The table below lists the minimum direct gaps of 16 crystals of three elements, calculated with revPBE+D3(BJ) in Quantum ESPRESSO. Structural relaxation was carried out separately, with PBE+D3(BJ), prior to these calculations. Note on the columns: the mean atomic mass is obtained from the formula, not from the calculations.

```
crystal,structure,minimum direct gap (eV),mean atomic mass (u)
Si4GeC7,P-6,0.30,22.42
MgSnO2,P4mm,2.02,43.75
Zn2PI,R3m,0.95,72.16
B4PN3,P-6m2,0.32,14.53
Al4PN3,P-6m2,0.35,22.62
AlB5N6,P-6m2,3.70,13.76
Li2AuF5,Cmcm,1.35,38.23
ZnSnO2,P4mm,1.86,54.02
BiClO,P4/nmm,3.05,86.81
SiSn3Se8,P-3m1,0.73,84.67
B2PN,Pmm2,1.20,16.65
BiSBr,Pnma,2.05,106.98
GaAuCl4,C2/m,1.42,68.08
BPO4,I222,6.46,17.63
AlBN2,Amm2,2.33,16.45
HgPbSe2,R3m,0.75,141.43
```

Reading down the minimum direct gap column, the largest value is that of BPO4, 6.46 eV, and the smallest value is that of Si4GeC7, 0.30 eV. The minimum direct gap and the mean atomic mass show no clear relation in this table.